Germanium vacancies: defect formation energy, outward shift of the neighbours and maximum shift of a host atom

This table lists defect formation energy, outward shift of the neighbours and maximum shift of a host atom for 10 germanium vacancies, all calculated with PET-MAD-S 1.6 in UPET 0.3.1.

| crystal | crystal structure | defect | defect formation energy (eV) | mean outward shift of neighbours (Å) | max. shift of a host atom (Å) |
|---|---|---|---|---|---|
| TiReGe | P-62m | Ge vacancy (6-fold site), cell of 26 atoms | 2.804 | -0.1 | 0.27 |
| ZnGeP2 | I-42d | Ge vacancy, cell of 31 atoms | 4.381 | 0.0 | 0.07 |
| V3Ge | Pm-3n | Ge vacancy, cell of 31 atoms | 2.919 | 0.0 | 0.04 |
| Si3Ge4Sn | P-43m | Ge vacancy, cell of 31 atoms | 2.179 | -0.4 | 1.41 |
| Si2Ge | C2/m | Ge vacancy, −3% biaxial strain in the (001) plane, cell of 35 atoms | 3.130 | -0.4 | 0.51 |
| Si3GeSnC3 | P3m1 | Ge vacancy, −1.5% biaxial strain in the (0001) plane, cell of 31 atoms | -1.246 | -0.4 | 0.44 |
| Si4GeSn3 | P-43m | Ge vacancy, cell of 31 atoms | 1.988 | -0.7 | 2.47 |
| Si2Ge9C | P3m1 | Ge vacancy (site 2 of 9), cell of 47 atoms | 3.058 | -0.3 | 0.37 |
| Si3Ge3Sn2 | Cm | Ge vacancy (next to 2 Ge and 2 Si), cell of 31 atoms | 2.046 | -0.6 | 2.17 |
| BaSrGe2O6 | P4/mmm | Ge vacancy, cell of 39 atoms | 8.903 | 0.2 | 0.31 |

Crystals with a larger outward shift of the neighbours mostly have a smaller maximum shift of a host atom. One exception is the Ge vacancy in BaSrGe2O6 against the Ge vacancy in ZnGeP2: the Ge vacancy in BaSrGe2O6 has the larger outward shift of the neighbours (0.2 Å versus 0.0 Å), but its maximum shift of a host atom is larger, 0.31 Å versus 0.07 Å.

The 4 crystals that contain tin have a mean maximum shift of a host atom of 1.62 Å, the rest 0.26 Å. The Ge vacancy in Si4GeSn3 has the largest maximum shift of a host atom here, 2.47 Å. At the other end is the Ge vacancy in V3Ge, with 0.04 Å.

These are neutral defects, and any atom added or removed is exchanged with its pure element.